# Table of work function and maximum atomic spin moment for films that contain bismuth

This table gathers calculated work function and maximum atomic spin moment for 9 films that contain bismuth. The calculations were done in GPAW with PBEsol.

| crystal | crystal structure | film | work function (eV) | max. spin moment of an atom (μB) |
|---|---|---|---|---|
| MnBi(10-10) | NiAs type | 7.3 Å | 4.444 | 3.4 |
| Mn2BiAs(11-20) | P-6m2 | 5.7 Å | 4.402 | 3.3 |
| MnGaFeBi(100) | Pmn2_1 | 8.2 Å | 4.319 | 3.2 |
| Mn3BiSb2(10-10) | – | 10 Å, Bi at the surface | 4.331 | 3.1 |
| CrPtBiSb(10-10) | – | 7 Å, Bi at the surface | 4.351 | 3.0 |
| LaFe2BiP(101) | – | 7 Å, Bi at the surface | 4.353 | 1.9 |
| InCoAuBi(010) | Pmn2_1 | 14.2 Å | 4.196 | 0.8 |
| Ce2BiO2(101) | I4/mmm | 3.8 Å | 2.369 | 0.5 |
| CeBiS2O(100) | P4/nmm | 6.0 Å | 3.946 | 0.5 |

On the whole, the work function goes up with the maximum atomic spin moment: where the maximum atomic spin moment is larger, the work function tends to be larger too. The tendency does not hold everywhere. Compare MnGaFeBi(100) and LaFe2BiP(101): the maximum atomic spin moment is 3.2 μB for MnGaFeBi(100) and 1.9 μB for LaFe2BiP(101), while the work function is 4.319 eV for MnGaFeBi(100) and 4.353 eV for LaFe2BiP(101), so the work function of MnGaFeBi(100) is smaller.